### Survey of mean nearest-neighbour distance, minimum optical phonon frequency and maximum zone-centre phonon frequency without LO shift across crystals that contain lithium

The following 17 crystals that contain lithium were calculated with PET-MAD-S 1.6+D3(BJ). The program was UPET. The table shows their mean nearest-neighbour distance, minimum optical phonon frequency and maximum zone-centre phonon frequency without LO shift.

```
crystal	mean nearest-neighbour distance (Å)	min. optical phonon at Γ (cm⁻¹)	max. phonon at Γ, no LO shift (cm⁻¹)
LiTiAlPd (F-43m)	2.638	208	435
Li2VBiO6 (R3)	1.880	168	780
Li2CuSb (F-43m)	2.689	136	368
LiTaO3 (R-3)	1.948	111	777
SrLi2HfGe2 (P-62m)	2.736	80	423
Li2Mo6P3Cl3 (Pm)	2.512	64	404
LiBiNF (R3m)	2.140	64	525
Na3LiS4 (P-3m1)	2.476	60	440
LiC2N3 (Cmcm)	1.353	54	2375
Li5Br2Cl3 (R-3m)	2.586	51	394
Li3BiSe3 (R3c)	2.539	49	406
LiAgH2 (Pmn2_1)	1.852	31	1165
LiAuIBr (P3m1)	2.655	-37	314
SrLi4Se2F2 (P4/mmm)	2.319	-61	463
K5LiS3 (P-62m)	2.801	-81	428
LiLaBr4 (R-3m)	2.996	-153	173
LiWAsO6 (Imma)	1.901	-215	959
```

An inverse trend is visible. Crystals with a higher maximum zone-centre phonon frequency without LO shift mostly show a smaller mean nearest-neighbour distance. Compare K5LiS3 and Li5Br2Cl3. The maximum zone-centre phonon frequency without LO shift of K5LiS3 is higher, at 428 cm⁻¹ against 394 cm⁻¹. Yet its mean nearest-neighbour distance is larger: 2.801 Å against 2.586 Å. The mean nearest-neighbour distance reaches its maximum for LiLaBr4 and its minimum for LiC2N3. The two values are 2.996 Å and 1.353 Å. Negative values in this phonon table should be read as imaginary frequencies. Where such a frequency appears, the structure is not stable in the form given.